This table gives electron affinity, band gap and mean nearest-neighbour distance for 7 films with (110) faces. The values are not measured. They were calculated with r2SCAN, using GPAW 26.7.0.

```json
[
  {"crystal": "AlN(110)", "crystal structure": "zinc blende", "film": "10.8 Å", "electron affinity (eV)": 2.6, "band gap (eV)": 3.149, "mean nearest-neighbour distance (Å)": 1.85},
  {"crystal": "CaSe(110)", "crystal structure": "rock salt", "film": "6.2 Å", "electron affinity (eV)": 2.6, "band gap (eV)": 1.600, "mean nearest-neighbour distance (Å)": 2.92},
  {"crystal": "GaAs(110)", "crystal structure": "zinc blende", "film": "16.0 Å", "electron affinity (eV)": 4.0, "band gap (eV)": 1.220, "mean nearest-neighbour distance (Å)": 2.45},
  {"crystal": "RbBr(110)", "crystal structure": "rock salt", "film": "7.4 Å", "electron affinity (eV)": 1.3, "band gap (eV)": 4.283, "mean nearest-neighbour distance (Å)": 3.41},
  {"crystal": "SrCaTe2(110)", "crystal structure": "P4/mmm", "film": "12.9 Å", "electron affinity (eV)": 2.6, "band gap (eV)": 2.240, "mean nearest-neighbour distance (Å)": 3.22},
  {"crystal": "AlAs(110)", "crystal structure": "zinc blende", "film": "6.1 Å", "electron affinity (eV)": 5.0, "band gap (eV)": 0.638, "mean nearest-neighbour distance (Å)": 2.44},
  {"crystal": "SrC2(110)", "crystal structure": "I4/mmm", "film": "14.6 Å", "electron affinity (eV)": 2.8, "band gap (eV)": 2.016, "mean nearest-neighbour distance (Å)": 1.76}
]
```

Of all crystals in the table, RbBr(110) has the largest band gap and AlAs(110) the smallest. The electron affinity and the band gap tend to move in opposite directions: a larger electron affinity usually goes with a smaller band gap. Compare SrC2(110) and CaSe(110). SrC2(110) has the larger electron affinity, 2.8 eV against 2.6 eV. Its band gap, however, is larger: 2.016 eV against 1.600 eV.